# Maximum zone-centre phonon frequency without LO shift, electronic permittivity, volume per atom and minimum optical phonon frequency across crystals that contain fluorine

The table lists maximum zone-centre phonon frequency without LO shift, electronic permittivity, volume per atom and minimum optical phonon frequency for 15 crystals that contain fluorine, calculated at the PBEsol level with the unnamed plane-wave code.

\begin{tabular}{lrrrrr}
\hline
crystal & structure & max. phonon at Γ, no LO shift (cm⁻¹) & electronic relative permittivity & volume per atom (Å³) & min. optical phonon at Γ (cm⁻¹) \\
\hline
NaLi2F3 & Immm & 430.30 & 2.01 & 9.62 & -79.2 \\
HfNF & half-Heusler & 539.64 & 6.14 & 11.23 & 249.6 \\
NaMgF3 & Pnma & 484.99 & 1.99 & 11.31 & 89.8 \\
CaF2 & P-62m & 423.88 & 2.51 & 12.00 & 71.9 \\
Na2ClF & R-3m & 248.76 & 2.32 & 16.94 & 129.4 \\
RbCdF3 & cubic perovskite & 406.63 & 2.48 & 17.16 & 56.1 \\
CsCaF3 & cubic perovskite & 359.14 & 2.41 & 18.14 & 85.1 \\
Na2BrF & R-3m & 233.11 & 2.59 & 18.81 & 95.1 \\
ThCs2F6 & P-62m & 438.02 & 2.57 & 18.91 & 38.0 \\
ZrIn2F6 & C2/m & 566.85 & 3.34 & 19.08 & 34.0 \\
Ca2CdSe2F2 & P-4m2 & 326.65 & 5.27 & 19.47 & 60.3 \\
Sr2ClF3 & R3m & 330.64 & 2.45 & 19.58 & 67.2 \\
K2HF & P4/mmm & 652.28 & 2.40 & 19.87 & 91.8 \\
PbIF & P4/nmm & 267.01 & 5.98 & 26.36 & 40.2 \\
Cd3Br2Cl2F2 & Fmmm & 480.67 & 3.15 & 28.06 & -32.0 \\
\hline
\end{tabular}

K2HF has the highest maximum zone-centre phonon frequency without LO shift (652.28 cm⁻¹), Na2BrF the lowest (233.11 cm⁻¹). Sorting by maximum zone-centre phonon frequency without LO shift reveals no consistent pattern in the minimum optical phonon frequency. NaLi2F3 and CaF2 have nearly the same maximum zone-centre phonon frequency without LO shift (430.30 cm⁻¹ and 423.88 cm⁻¹) but clearly different minimum optical phonon frequencies (−79.2 cm⁻¹ and 71.9 cm⁻¹). Where the phonon table shows a negative frequency, the mode is imaginary and the structure is unstable in this form.